The values in this table are density of states near the Fermi level and formation energy for 10 crystals of space group P-6m2 that contain arsenic, calculated in GPAW at the r2SCAN level. The mean atomic mass column comes from the chemical formula alone, not from the calculations.

| crystal | mean atomic mass (u) | DOS within 0.2 eV of the Fermi level (states/eV per atom) | formation energy (eV/atom) |
|---|---|---|---|
| Zn4As2Se | 70 | 0.045 | -0.29 |
| Zn3BiAs2P | 84 | 0.141 | 0.09 |
| Cd3BiAs2N | 101 | 0.167 | 0.26 |
| Cd3BiSbAs2 | 117 | 0.188 | 0.14 |
| Mn4AsC2Cl | 44 | 0.321 | -0.18 |
| Zn3TlAs2P | 83 | 0.433 | -0.10 |
| Ti4AlAsC2 | 40 | 0.538 | -0.91 |
| Ni2BiAs | 100 | 0.562 | -0.07 |
| V2SiAs2S2 | 49 | 0.584 | -0.17 |
| Cu4As2Se | 69 | 0.594 | 0.23 |

If you compare mean atomic masses and formation energies, the crystals with the higher mean atomic masses mostly also have the higher formation energies. The trend does not hold everywhere. Ni2BiAs has a higher mean atomic mass than Cu4As2Se (100 u vs. 69 u), and still its formation energy (-0.07 eV/atom) is lower than that of Cu4As2Se (0.23 eV/atom). V2SiAs2S2 and Zn4As2Se break the pattern as well. Although Zn4As2Se has the higher mean atomic mass (70 u, compared with 49 u for V2SiAs2S2), its formation energy of -0.29 eV/atom is lower than the -0.17 eV/atom of V2SiAs2S2.